**Crystals of space group P-6m2: formation energy and mean nearest-neighbour distance**

The table below gives the formation energy and mean nearest-neighbour distance of 8 crystals of space group P-6m2. I calculated all values with PBEsol in GPAW 26.7.0.

| crystal | formation energy (eV/atom) | mean nearest-neighbour distance (Å) |
|---|---|---|
| NbAlW | 0.1750 | 2.67 |
| NiIr5 | 0.0816 | 2.63 |
| Ni3Au3Sn2 | −0.0234 | 2.69 |
| AgAu2Sn3 | −0.1594 | 2.80 |
| CaLiSn | −0.5961 | 2.96 |
| ScNbInC | −0.6245 | 2.42 |
| In3Br2Cl | −0.6894 | 3.18 |
| MgZnO2 | −2.0591 | 2.01 |

The mean nearest-neighbour distance is largest for In3Br2Cl and smallest for MgZnO2, with values of 3.18 Å and 2.01 Å. Sorting the crystals by mean nearest-neighbour distance does not bring their formation energies into any recognizable pattern.